The table lists the elastic constant C11, minimum optical phonon frequency and elastic constant C44 of 10 crystals of three elements. All values were calculated with PBEsol in the unnamed plane-wave code.

| crystal | structure | C11 (GPa) | min. optical phonon at Γ (cm⁻¹) | C44 (GPa) |
|---|---|---|---|---|
| Zn2InN | R-3m | 165 | 31.60 | 29.63 |
| Gd2BiN | P4/nmm | 126 | 43.93 | 19.60 |
| Ti2RuSi2 | P4/mbm | 341 | 63.83 | 124.64 |
| WGeC2 | R3m | 367 | 89.75 | 58.34 |
| YCuO2 | R-3m | 190 | 123.37 | 14.06 |
| NbAl10W | P312 | 229 | 124.06 | 96.71 |
| Hf2CO | P-3m1 | 454 | 131.30 | 94.70 |
| TiAl6W | P4/mmm | 222 | 132.36 | 105.96 |
| Fe2IrSn | F-43m | 213 | 168.44 | 92.95 |
| WMo2C3 | P-6m2 | 677 | 169.74 | 289.93 |

A higher elastic constant C44 usually goes with a higher elastic constant C11 here. This is a tendency, not a strict rule. TiAl6W and WGeC2 do not fit the tendency. The elastic constant C44 is 105.96 GPa for TiAl6W and 58.34 GPa for WGeC2. The elastic constant C11 is 222 GPa for TiAl6W and 367 GPa for WGeC2, so the elastic constant C11 of TiAl6W is lower. WMo2C3 has the highest elastic constant C11 in the table, at 677 GPa. Gd2BiN has the lowest, at 126 GPa.